Crystals of the WC type: lattice parameter c and mean nearest-neighbour distance

This table covers 14 crystals of the WC type. Its columns give the lattice parameter c and mean nearest-neighbour distance. The numbers come from LDA calculations run in Quantum ESPRESSO 7.5.

| crystal | c (Å) | mean nearest-neighbour distance (Å) |
|---|---|---|
| InAg | 4.435 | 2.870 |
| AlAg | 4.323 | 2.733 |
| IrRu | 4.294 | 2.651 |
| NiPt | 4.143 | 2.580 |
| NbAs | 3.443 | 2.596 |
| NbP | 3.304 | 2.511 |
| TaS | 3.280 | 2.479 |
| AlP | 3.025 | 2.529 |
| WN | 2.857 | 2.171 |
| NbC | 2.841 | 2.245 |
| MoN | 2.808 | 2.154 |
| VC | 2.632 | 2.076 |
| AlN | 2.551 | 2.058 |
| BN | 2.208 | 1.789 |

Now compare the lattice parameter c with the mean nearest-neighbour distance. Crystals with a larger lattice parameter c mostly have a larger mean nearest-neighbour distance as well. This is a tendency, not a strict rule. Be careful with this trend. For NiPt, the lattice parameter c is 4.143 Å and the mean nearest-neighbour distance is 2.580 Å. For NbAs, the lattice parameter c is 3.443 Å and the mean nearest-neighbour distance is 2.596 Å. Here the larger lattice parameter c comes with a mean nearest-neighbour distance that is smaller.